The table below lists density and maximum zone-centre phonon frequency without LO shift for 17 crystals that contain antimony, calculated with PET-OMAD-S in UPET. The mean atomic masses were worked out from the formulas alone.

```
crystal,structure,mean atomic mass (u),density (g/cm³),"max. phonon at Γ, no LO shift (cm⁻¹)"
Al5B2Sb2As5,R3m,55,4.28,597
Ni3Sb,P6_3/mmc,74,9.93,268
AuSbTeSe,R3m,131,9.00,148
Tl2CdSnSb4,Cm,141,6.62,176
KPbSb,P4/nmm,123,5.32,107
In2SbP3,P-6m2,74,5.82,250
Al2Ga2Sb3As,R3m,79,4.81,347
GaSb3N4,P-43m,61,6.17,463
Li2NbSbO6,R-3,32,5.11,817
AuSb2,Pa-3,147,9.85,158
BaSrHgSb2,P3m1,134,6.48,132
Ta2SbPS2,Cm,96,8.59,404
GaSbTeS2,Imm2,77,4.32,326
In3Sb3As2P4,Cm,82,5.04,311
TaSbO5,I4mm,55,4.92,989
Zn4SbBr2N,I-4m2,70,6.08,650
Co2Sb2SO,Pm,68,7.48,401
```

There is a tendency for the mean atomic mass to go down as the maximum zone-centre phonon frequency without LO shift goes up, with some exceptions. For Ta2SbPS2 and Ni3Sb the order is different: Ta2SbPS2 has the higher maximum zone-centre phonon frequency without LO shift (404 cm⁻¹ versus 268 cm⁻¹), while its mean atomic mass (96 u) is higher than that of Ni3Sb (74 u). A further exception is Tl2CdSnSb4 compared with KPbSb. Although Tl2CdSnSb4 has a higher maximum zone-centre phonon frequency without LO shift (176 cm⁻¹ versus 107 cm⁻¹), its mean atomic mass of 141 u is higher than the 123 u found for KPbSb.